## Computed elastic constant C44 and maximum zone-centre phonon frequency without LO shift of crystals of space group P-62m

The table below contains 8 crystals of space group P-62m. For each of them it gives the elastic constant C44 and maximum zone-centre phonon frequency without LO shift, which were calculated with SevenNet-0 using SevenNet.

```
crystal      C44 (GPa)  max. phonon at Γ, no LO shift (cm⁻¹)
CrPtAs             6.5                                228.89
Hf3Co3Si2Ge       71.7                                324.87
Zr3Co3Si2Ge       74.8                                321.70
Ti3Co3Si2Ge       68.0                                360.51
K5NaTe3            4.5                                189.89
TaNbN2           145.6                                603.35
Zr10Al3As3        24.7                                297.73
MgFeGe            41.3                                258.46
```

The elastic constant C44 and the maximum zone-centre phonon frequency without LO shift tend to go together in this table: a higher elastic constant C44 usually comes with a higher maximum zone-centre phonon frequency without LO shift. Compare Zr3Co3Si2Ge with Ti3Co3Si2Ge. Although Zr3Co3Si2Ge has the higher elastic constant C44 (74.8 GPa, against 68.0 GPa for Ti3Co3Si2Ge), its maximum zone-centre phonon frequency without LO shift of 321.70 cm⁻¹ is lower than the 360.51 cm⁻¹ of Ti3Co3Si2Ge. The series Ti3Co3Si2Ge 360.51 cm⁻¹, Zr3Co3Si2Ge 321.70 cm⁻¹, Hf3Co3Si2Ge 324.87 cm⁻¹ replaces one element by the next heavier member of its group each time. The maximum zone-centre phonon frequency without LO shift does not change in one direction throughout.